### Table of surface energy and work function for films with (001) faces

This table collects our PBE results for the surface energy and work function of 20 films with (001) faces. We run all calculations in VASP 6.6.1.

```
crystal          crystal structure    film  surface energy (J/m²)  work function (eV)
ZrTa2C3(001)                  Immm   4.8 Å                    3.8               4.291
V2Cl(001)                     C222   5.7 Å                    3.8               4.617
NbB(001)                      Cmcm   9.5 Å                    3.2               3.416
Tc(001)                        fcc  15.5 Å                    3.0               4.502
Sc2InN3(001)                  Immm   4.8 Å                    2.9               3.706
RhRu(001)                     C2/m  18.5 Å                    2.6               4.605
NiB(001)                      Cmcm   7.5 Å                    2.5               5.118
Fe(001)                        fcc   5.2 Å                    2.1               4.743
Co2PtSi6(001)                 Immm  11.5 Å                    1.7               4.860
NiPdSi2(001)                P2_1/m  11.8 Å                    1.6               4.578
W2MoSi4Ge2(001)                 C2   6.7 Å                    1.6               4.397
HfTiSi4(001)                  C2/m   7.2 Å                    1.6               4.252
MgAl2Cu(001)                  Cmcm   3.6 Å                    1.4               4.080
TiNbN2(001)               I4_1/amd   4.3 Å                    1.1               2.893
LiNiO2(001)               I4_1/amd   4.2 Å                    1.1               5.396
Al4Ni(001)                    I4/m   5.8 Å                    1.0               4.442
AlAg(001)                 I4_1/amd  12.5 Å                    1.0               4.504
LaP(001)                 rock salt   9.1 Å                    0.6               3.700
TiS2(001)                    Fd-3m  12.0 Å                    0.4               5.795
Sr(001)                        fcc  15.0 Å                    0.3               2.475
```

In this table, work function and surface energy show no clear relation. A close match in work function (4.502 eV for Tc(001), 4.504 eV for AlAg(001)) does not carry over to the surface energy, which is 3.0 J/m² for Tc(001) and 1.0 J/m² for AlAg(001). The work function is largest for TiS2(001), at 5.795 eV, and smallest for Sr(001), at 2.475 eV. The 4 crystals that contain nickel have a mean work function of 4.883 eV, the others one of 4.177 eV.